### Survey of crystals that contain magnesium: band gaps

Calculations with PW91 in GPAW give the band gaps of the 19 crystals that contain magnesium listed below. The geometries are those obtained by relaxing each crystal with PBE. The mean atomic mass is not a calculated result. It follows directly from the formula.

```
crystal,structure,mean atomic mass (u),band gap (eV)
MgZn4CdO6,P3m1,41.19,0.4
MgTiO3,R3m,24.03,2.4
Lu2Mg9Sc,P-3m1,51.14,0.0
MgSiN2,Pna2_1,20.10,4.0
Mg2Ni3P,R-3m,42.61,0.0
MgCdPb2O4,Pm,76.89,2.0
MgZn3SeS3,Amm2,49.45,1.8
SrMg2Bi2,P-3m1,110.84,0.5
MgZn2O3,Imm2,33.84,1.5
Mg3CdHg2Te6,Pm,112.68,0.5
Mg4Al6SO12,I-43m,21.01,4.1
Mg3Zn2Be3S8,C2/m,30.45,1.1
Mg3Hg5O8,Pm,75.24,0.0
MgSnO3,R3m,38.20,0.7
Mg3Cd5O8,Pm,47.68,0.6
MgTiO3,R-3,24.03,3.6
MgZn2CdO4,Pm,41.43,0.8
MgGeO3,C2/c,28.99,2.9
BaMg2Bi2,P-3m1,120.78,0.5
```

In general, the band gap is smaller where the mean atomic mass is higher, though not in every case. MgCdPb2O4 and MgZn4CdO6 go against the tendency. With 76.89 u against 41.19 u, the mean atomic mass of MgCdPb2O4 is higher, while its band gap, 2.0 eV, is larger than that of MgZn4CdO6, 0.4 eV. MgZn3SeS3 and MgSnO3 also break the trend. The mean atomic mass of MgZn3SeS3 is higher (49.45 u vs. 38.20 u), but its band gap is larger (1.8 eV vs. 0.7 eV).

As a rule, PW91 gives band gaps below the measured ones.